### Mean nearest-neighbour distance and elastic constant C44 of crystals of two elements

For each of 10 crystals of two elements, we calculated the mean nearest-neighbour distance and elastic constant C44 with optB88-vdW, using SIESTA.

| crystal | structure | mean nearest-neighbour distance (Å) | C44 (GPa) |
|---|---|---|---|
| Al3Rh | Cu3Au type | 2.76 | 32.5 |
| InF3 | R-3c | 2.11 | 37.2 |
| PtSe2 | CdI2 type | 2.57 | 19.1 |
| TiPd3 | Cu3Au type | 2.77 | 109.7 |
| HgCl2 | R-3m | 2.73 | 7.1 |
| AlCu | CsCl type | 2.60 | 43.8 |
| AlSb | zinc blende | 2.71 | 37.1 |
| GaN | zinc blende | 1.98 | 136.5 |
| HfO2 | P4_2/nmc | 2.07 | 1.2 |
| CdO | zinc blende | 2.22 | 30.2 |

The largest mean nearest-neighbour distance in the table, 2.77 Å, is found for TiPd3. At the other end, GaN has the smallest mean nearest-neighbour distance, 1.98 Å. The mean nearest-neighbour distance and the elastic constant C44 appear to vary independently here. Although the mean nearest-neighbour distance of Al3Rh (2.76 Å) is close to that of TiPd3 (2.77 Å), their elastic constant C44 differs clearly, at 32.5 GPa and 109.7 GPa.